We ran PBE calculations in CP2K for 7 films that contain sodium, and the table gives their electron affinity, band gap and ionisation energy. These calculations start from structures that had already been relaxed with LDA.

```
crystal          crystal structure                    film  electron affinity (eV)  band gap (eV)  ionisation energy (eV)
Na2YScF8(11-20)                  –  8 Å, Sc at the surface                    1.59          6.544                     8.1
Na2YTlF8(11-20)                  –  8 Å, Tl at the surface                    4.13          3.585                     7.7
NaYF4(11-20)                     –   8 Å, Y at the surface                    1.14          6.205                     7.3
NaNbO3(11-20)                  R3c                   8.1 Å                    4.33          2.902                     7.2
Na2YSbF8(11-20)                  –  8 Å, Sb at the surface                    1.64          4.814                     6.5
NaCNO(11-20)                   R3m                   6.9 Å                    1.48          4.698                     6.2
Na4Br2O(001)                I4/mmm                   7.3 Å                    2.04          2.226                     4.3
```

There is a tendency for the electron affinity to be smaller in crystals whose band gap is larger. Compare Na2YScF8(11-20) with NaYF4(11-20). With 6.544 eV, Na2YScF8(11-20) has a larger band gap than NaYF4(11-20) (6.205 eV), and still its electron affinity of 1.59 eV is larger than that of NaYF4(11-20), which is 1.14 eV. For the band gap, the two ends of the table are Na4Br2O(001) at 2.226 eV and Na2YScF8(11-20) at 6.544 eV.